Each of the 15 point defects in crystals that contain oxygen below appears with its gap between filled and empty levels and defect formation energy. The values come from calculations with PBEsol in GPAW.

| crystal | crystal structure | defect | gap between filled and empty levels (eV) | defect formation energy (eV) |
|---|---|---|---|---|
| InCu7O4 | P2/m | Cu vacancy (site 2 of 4), cell of 23 atoms | 0.000 | -0.130 |
| ZrHfGe2O8 | I-4 | H interstitial, cell of 25 atoms | 0.000 | 2.386 |
| SrTiO3 | Amm2 | Sr vacancy, cell of 39 atoms | 0.000 | 8.711 |
| ScAlCu2O4 | P2/m | Cu-on-Al antisite, cell of 32 atoms | 0.000 | 6.250 |
| NaNO3 | R-3c | Na vacancy, cell of 39 atoms | 0.000 | 4.780 |
| In2Si2O7 | C2/m | Si vacancy, cell of 32 atoms | 0.056 | 15.370 |
| ZnGeO3 | R-3 | Zn-on-Ge antisite, cell of 40 atoms | 0.199 | 4.397 |
| MgZnCd2O4 | Pm | O interstitial, cell of 33 atoms | 0.502 | 0.999 |
| ZrHf2GeO8 | I-42m | Hf interstitial, cell of 25 atoms | 0.704 | 3.206 |
| Sc3Al3WO12 | R3 | Al vacancy, cell of 37 atoms | 0.815 | 9.847 |
| ZnHgSeSO8 | Pm | O vacancy (site 3 of 6), cell of 23 atoms | 1.891 | 2.557 |
| MgZn2O3 | P31m | O vacancy (next to 4 Zn), cell of 35 atoms | 2.082 | 3.854 |
| ZnSiO3 | R32 | O vacancy (2-fold site), cell of 39 atoms | 2.187 | 5.974 |
| MgSiO3 | C2/m | O vacancy (next to 3 Si), cell of 29 atoms | 3.025 | 6.259 |
| CaSO4 | Cmcm | O vacancy (site 2 of 2), cell of 35 atoms | 5.300 | 3.122 |

The Si vacancy in In2Si2O7 has the highest defect formation energy in the table, 15.370 eV, and the Cu vacancy in InCu7O4 the lowest, -0.130 eV. Knowing the gap between filled and empty levels of a crystal here tells little about its defect formation energy. The 3 crystals that contain silicon have a mean defect formation energy of 9.201 eV, the others one of 4.165 eV.